## Formation energy and band gap of crystals that contain strontium

The values in this table are calculated formation energy and band gap for 9 crystals that contain strontium, obtained with PBEsol as implemented in CP2K. Unlike the other columns, the mean atomic mass follows directly from each formula.

```
crystal     structure  mean atomic mass (u)  formation energy (eV/atom)  band gap (eV)
Sr2Sc2As2C      P-6m2                 61.00                       −0.43           0.00
SrSi2        I4_1/amd                 47.93                       −0.37           0.00
SrNbO3           Pnma                 45.70                       −2.93           0.00
Sr3GeS           P3m1                 73.51                       −0.85           0.22
BaSrPb2O6        Imm2                 73.53                       −1.74           0.35
Sr2CaAsBr3     P4/mmm                 75.71                       −1.86           1.25
SrCa2O3          Immm                 35.96                       −2.76           2.76
Sr4Hf3O10      I4/mmm                 61.53                       −3.44           3.66
SrHfO3           Pnma                 62.82                       −3.54           4.17
```

The 5 crystals that contain oxygen have a mean band gap of 2.19 eV, the others one of 0.37 eV. A higher formation energy is, as a rule, accompanied by a smaller band gap. BaSrPb2O6 and SrNbO3 go against this tendency. The formation energy of BaSrPb2O6 is higher (−1.74 eV/atom against −2.93 eV/atom), yet its band gap is larger: 0.35 eV against 0.00 eV. The band gaps given here come from PBEsol, which usually yields values below measured gaps. These results do not establish that every listed crystal can be synthesized. Some are known only from calculations.